**Table of density and minimum optical phonon frequency for crystals that contain magnesium**

The table gives calculated values for 9 crystals that contain magnesium. It shows the density and minimum optical phonon frequency. We used PBEsol in SIESTA 5.4.2 for all of them.

```
crystal        structure  density (g/cm³)  min. optical phonon at Γ (cm⁻¹)
NaMg2AlSe4         I-42m             3.25                            65.48
MgSiAs2             R-3m             4.43                           115.79
MgPdO2              R-3m             6.46                          -100.51
Mg2CdCu          Heusler             5.28                            98.49
MgZn2CdS4             Pm             3.85                            47.85
Mg2Sb       antifluorite             3.44                           160.70
Mg3BN3            P4/mmm             2.74                           149.69
MgPb2S3            P-3m1             6.34                            53.97
LiMg7              P-6m2             1.68                           119.73
```

- There is a trend in the table. Crystals with a higher density tend to have a lower minimum optical phonon frequency.
- An exception is MgSiAs2. Its density is higher than that of NaMg2AlSe4, at 4.43 g/cm³ against 3.25 g/cm³. Its minimum optical phonon frequency is higher, though, at 115.79 cm⁻¹ against 65.48 cm⁻¹.
- Mg2CdCu and MgZn2CdS4 are also an exception. Mg2CdCu has the higher density (5.28 g/cm³ against 3.85 g/cm³), but its minimum optical phonon frequency is higher (98.49 cm⁻¹ against 47.85 cm⁻¹).

The table lists the phonon frequencies. Negative numbers here mean imaginary frequencies. So a negative entry tells us that the structure is not stable in this form.